**Computed band gaps of crystals of four elements**

This table covers 17 crystals of four elements. The columns give band gaps, calculated with optB88-vdW using CP2K. All structures come from an earlier relaxation with PBEsol. Unlike the other columns, the mean atomic mass follows from the formula and was not calculated.

| crystal | mean atomic mass (u) | band gap (eV) |
|---|---|---|
| TlBiTeSe (R3m) | 155.0 | 0.228 |
| GeSnBi2Te5 (Cm) | 138.6 | 0.000 |
| AuGe2SbTe5 (P3m1) | 122.4 | 0.000 |
| La2Ru6Si3Ge (P-6m2) | 86.8 | 0.000 |
| TaNb3AsP3 (Cm) | 78.4 | 0.000 |
| Cs2AgAuCl6 (I4/mmm) | 78.3 | 0.508 |
| Ba2TaBiO6 (C2/m) | 76.1 | 2.530 |
| TaNbCN (R3m) | 75.0 | 0.000 |
| WMoSi3Ge (Pm) | 72.8 | 0.000 |
| HfTiSiN (R3m) | 67.1 | 0.000 |
| Nb2ZnCdS7 (C2) | 53.5 | 0.693 |
| ZrZnCu2S4 (I-42m) | 51.5 | 1.046 |
| Mg2Zn3Se2S3 (R3m) | 49.9 | 1.851 |
| MgAg2SiS4 (I-4) | 49.5 | 1.753 |
| MgAg2SiS4 (Aem2) | 49.5 | 1.458 |
| HfSi3Ge2N8 (Pm) | 37.1 | 2.747 |
| Sc3AlInN5 (R3m) | 34.7 | 0.696 |

As a tendency, a higher mean atomic mass goes with a smaller band gap. Ba2TaBiO6 and Sc3AlInN5 go against the tendency. The mean atomic mass is higher for Ba2TaBiO6, at 76.1 u against 34.7 u. Its band gap is still larger, at 2.530 eV against 0.696 eV. TlBiTeSe and TaNb3AsP3 are another exception. TlBiTeSe has the higher mean atomic mass, at 155.0 u against 78.4 u. Yet its band gap is larger, at 0.228 eV against 0.000 eV.